We calculated the density of states near the Fermi level and Fermi velocity of 6 crystals of space group P3m1 with LDA, using Quantum ESPRESSO. The table collects the results. All structures were first relaxed with rev-vdW-DF2. The calculations here then started from them. The mean atomic mass is not a calculated result. It follows from the formula.

```
crystal  DOS within 0.2 eV of the Fermi level (states/eV per atom)  mean Fermi velocity (×10⁵ m/s)  mean atomic mass (u)
TiTeSe                                                       0.418                            3.57                 84.81
HfTeSe                                                       0.216                            3.97                128.35
PtTeSe                                                       0.352                            5.19                133.88
TiSeS                                                        0.252                            3.56                 52.97
SiGe2C                                                       0.428                            6.01                 46.34
PdTeSe                                                       0.458                            5.81                104.33
```

Crystals with a higher density of states near the Fermi level mostly have a higher Fermi velocity too. HfTeSe and TiTeSe are one counterexample. The density of states near the Fermi level of TiTeSe (0.418 states/eV per atom) is higher than that of HfTeSe (0.216 states/eV per atom), but the Fermi velocity of TiTeSe (3.57 ×10⁵ m/s) is lower than that of HfTeSe (3.97 ×10⁵ m/s).